# The band gaps of crystals of space group P2/m, calculated

For 7 crystals of space group P2/m, the table shows band gaps. These are results of LDA calculations run in CP2K. Before these calculations, each structure was relaxed using PBE. Mean atomic mass is not a calculated result. It follows from the formula.

| crystal | band gap (eV) | mean atomic mass (u) |
|---|---|---|
| GaInTe2 | 0.0 | 110 |
| GaInTeSe | 0.0 | 98 |
| Mg3HgO4 | 0.0 | 42 |
| Al3Ga3Fe2 | 0.3 | 50 |
| Mg3CdO4 | 1.6 | 31 |
| Na5AgF6 | 2.1 | 28 |
| Mg3ZnO4 | 2.5 | 25 |

Along Mg3ZnO4 2.5 eV, Mg3CdO4 1.6 eV, Mg3HgO4 0.0 eV only one element changes, moving down its group. Each step lowers the band gap. As a rule, though with exceptions, a crystal with a higher mean atomic mass here has a smaller band gap.

Al3Ga3Fe2 and Mg3HgO4 are an exception. The mean atomic mass of Al3Ga3Fe2, 50 u, exceeds that of Mg3HgO4, 42 u, yet the band gap of Al3Ga3Fe2 is larger: 0.3 eV against 0.0 eV. Taking the 3 crystals that contain gallium, the band gap averages 0.1 eV, against 1.6 eV for the remainder.